This table gives the elastic constant C44, volume per atom and elastic constant C11 of 8 crystals of two elements. The values are results of calculations with AM05 in SIESTA.

```
crystal  structure  C44 (GPa)  volume per atom (Å³)  C11 (GPa)
FeCo     CsCl type     153.88                10.927     311.12
RuSi         P2_13     144.43                12.866     357.46
NiCu2     fluorite      15.64                13.005     170.63
NbP        WC type     202.49                15.574     281.25
SrO      rock salt      58.72                17.068     182.87
Si3Ge        P-4m2      70.04                20.987     168.79
SnSb     rock salt      16.93                28.637     143.08
Na2Se        Pn-3m       3.81                41.199      13.08
```

At the top of the range lies Na2Se, with a volume per atom of 41.199 Å³. At the bottom lies FeCo, with 10.927 Å³. Crystals with a larger volume per atom tend to have a lower elastic constant C11. The rule is not strict.

Not every pair follows this. RuSi has a volume per atom of 12.866 Å³, and FeCo one of 10.927 Å³. The elastic constant C11 of RuSi is higher, however, at 357.46 GPa compared with 311.12 GPa. Take RuSi, with a volume per atom of 12.866 Å³, and NiCu2, with 13.005 Å³. The two are close. The elastic constant C11, at 357.46 GPa and 170.63 GPa, is not.